Density, elastic constant C12, longitudinal speed of sound and maximum zone-centre phonon frequency without LO shift of crystals that contain nickel

In the table that follows, each of 7 crystals that contain nickel is listed with its density, elastic constant C12, longitudinal speed of sound and maximum zone-centre phonon frequency without LO shift, as calculated in MACE 0.3.16 with MACE-MPA-0.

```
crystal	density (g/cm³)	C12 (GPa)	longitudinal speed of sound (km/s)	max. phonon at Γ, no LO shift (cm⁻¹)
NiSnSe (P2_13)	7.5	63.33	4.3	219.41
FeNiAu2 (P4/mmm)	14.1	119.82	4.0	192.18
NiCu2Ir (P3m1)	12.5	180.42	4.8	257.70
Fe2Ni3Pt2 (I4/mmm)	12.5	86.88	4.9	250.76
InNiAg (P3m1)	9.4	92.92	3.8	165.69
Sc2Ni3S2 (R-3m)	5.2	57.27	5.3	298.27
Mn6NiIr (P-6m2)	10.4	96.99	5.2	228.81
```

- The longitudinal speed of sound ranges from 3.8 km/s for InNiAg up to 5.3 km/s for Sc2Ni3S2.
- There is a general tendency for the longitudinal speed of sound to be higher in crystals whose maximum zone-centre phonon frequency without LO shift is higher, even if not every pair follows it.
- One exception is NiCu2Ir compared with Mn6NiIr. Its maximum zone-centre phonon frequency without LO shift of 257.70 cm⁻¹ exceeds the 228.81 cm⁻¹ of Mn6NiIr, while its longitudinal speed of sound of 4.8 km/s is lower than the 5.2 km/s of Mn6NiIr.